The Debye temperature, mean nearest-neighbour distance, Poisson's ratio and bulk modulus were calculated for 11 crystals that contain titanium. The method is MACE-MPA-0. The program is MACE.

```
crystal      structure  elastic Debye temperature (K)  mean nearest-neighbour distance (Å)  Poisson's ratio  bulk modulus (GPa)
TiSiPb2O6        Fm-3m                            477                               2.0454             0.30               187.4
Ti2CrN3           C2/c                            731                               2.0568             0.28               232.6
ZrTiCrN3          Imm2                            589                               2.0903             0.32               222.7
Ti2NbVN4           R3m                            689                               2.1057             0.29               253.7
TiTaC2          P4/mmm                            715                               2.1949             0.22               322.1
Ti3Ni3SiGe2        P-6                            464                               2.4287             0.29               154.7
Ti2NiPdSi2      Pmc2_1                            491                               2.4348             0.28               158.2
Ti5NiSiPbB          Pm                            431                               2.4547             0.28               134.4
TiNbCo4          F-43m                            410                               2.5104             0.35               202.9
TiNi2W          P4/mmm                            359                               2.6361             0.34               196.6
ScTiPt2           Amm2                            234                               2.6646             0.38               147.4
```

The largest value of the mean nearest-neighbour distance is 2.6646 Å, for ScTiPt2. The smallest is 2.0454 Å, for TiSiPb2O6. Crystals with a higher Debye temperature mostly have a smaller mean nearest-neighbour distance. One exception is TiTaC2. It has a higher Debye temperature than TiSiPb2O6 (715 K against 477 K), but a larger mean nearest-neighbour distance (2.1949 Å against 2.0454 Å).